### The volume per atom and net spin moment per atom of crystals that contain palladium

For 13 crystals that contain palladium, the volume per atom and net spin moment per atom were calculated with PBEsol using VASP 6.6.1, and the results are collected in the following table. It should be kept in mind that such calculations say nothing about whether each of these crystals can be made. Some are known only on paper.

```
crystal	structure	volume per atom (Å³)	net moment per atom (μB)
MnCo2Ni4Pd	P-4m2	11.16	1.12
Ni3Pd	Cu3Au type	11.52	0.59
Co3Pd	P-3m1	11.59	1.33
Co5PdSiGe2	Amm2	11.91	0.44
Co2Pd	C2/c	11.93	1.26
Co4CuPdPt2	P2/m	12.49	0.99
MnFeNi3Pd3	P2/m	12.51	1.18
Co3PdPt2	P4/mmm	12.84	1.10
AlFeCu3Pd3	P-4m2	12.96	0.45
MnFeCo2Pd4	Pmm2	13.12	1.42
Co3PdPt3	R3	13.21	0.98
FePd	NiAs type	13.24	1.59
NiPd	P6/mmm	14.38	0.51
```

Here the net spin moment per atom varies without any evident dependence on the volume per atom. Co3PdPt3 and FePd have almost the same volume per atom, 13.21 Å³ and 13.24 Å³, yet their values of the net spin moment per atom differ clearly, at 0.98 μB and 1.59 μB. Of the crystals listed, FePd has the largest net spin moment per atom (1.59 μB), while the smallest net spin moment per atom belongs to Co5PdSiGe2 (0.44 μB).